For 8 point defects in crystals that contain zirconium, I calculated the defect formation energy and density of states near the Fermi level with LDA, using CP2K 2026.2. The values are collected below.

| crystal | crystal structure | defect | defect formation energy (eV) | DOS within 0.4 eV of the Fermi level (states/eV per atom) |
|---|---|---|---|---|
| ZrAs | rock salt | Zr interstitial, cell of 33 atoms | 5.707 | 0.549 |
| ZrTi3Si8 | C222 | Si-on-Ti antisite (site 1 of 2), cell of 24 atoms | 4.100 | 0.380 |
| ZrTiN2 | R-3m | Ti vacancy, cell of 27 atoms | 3.891 | 0.274 |
| Zr4Co7Si6 | Im-3m | Si-on-Co antisite (6-fold site), cell of 34 atoms | 2.896 | 0.628 |
| ZrTiSe4 | P2/m | Se vacancy (next to 1 Ti and 2 Zr), cell of 23 atoms | 2.390 | 0.346 |
| ZrGeSb | P4/nmm | Ge vacancy, cell of 23 atoms | 2.159 | 0.399 |
| Zr2Zn | I4/mmm | Zr vacancy, cell of 26 atoms | 1.803 | 0.943 |
| ZrTe2 | CdI2 type | Zr vacancy, cell of 26 atoms | 1.746 | 0.369 |

I see no clear relation between the density of states near the Fermi level and the defect formation energy in this table.